**Table of ionisation energy, band gap and electron affinity for films that contain tellurium**

The table below lists the ionisation energy, band gap and electron affinity of 10 films that contain tellurium. All values were calculated with r2SCAN+rVV10 in VASP. All calculations start from structures that were relaxed earlier with PBE.

```
crystal             crystal structure    film  ionisation energy (eV)  band gap (eV)  electron affinity (eV)
BaTe(110)                   rock salt  12.5 Å                     4.0            1.5                     2.5
Zn4TeSe2S(11-20)                 P3m1   4.1 Å                     6.2            3.2                     3.0
MgZnTe2(11-20)                   P3m1   6.7 Å                     5.9            2.7                     3.2
PbTe(001)                   rock salt  13.1 Å                     4.8            1.4                     3.4
Pb5TeS4(110)                     C2/m   8.2 Å                     4.8            1.4                     3.4
Mg2BeCd2Te5(11-20)                R3m   6.8 Å                     5.8            2.2                     3.6
CdTe(10-10)                  wurtzite   8.1 Å                     5.6            1.7                     3.9
Ge2Sb2Te5(010)                     Cm  12.2 Å                     4.7            0.6                     4.1
GeSnTeSe(11-20)                   R3m  19.1 Å                     4.8            0.6                     4.2
Tl2CdSnTe4(100)                 I-42m   8.7 Å                     5.7            1.4                     4.3
```

The band gap and the ionisation energy move mostly in the same direction: a larger band gap usually goes with a higher ionisation energy. The tendency does not hold for BaTe(110) compared with GeSnTeSe(11-20). With 1.5 eV its band gap is larger than the 0.6 eV of GeSnTeSe(11-20), while its ionisation energy of 4.0 eV is lower than 4.8 eV.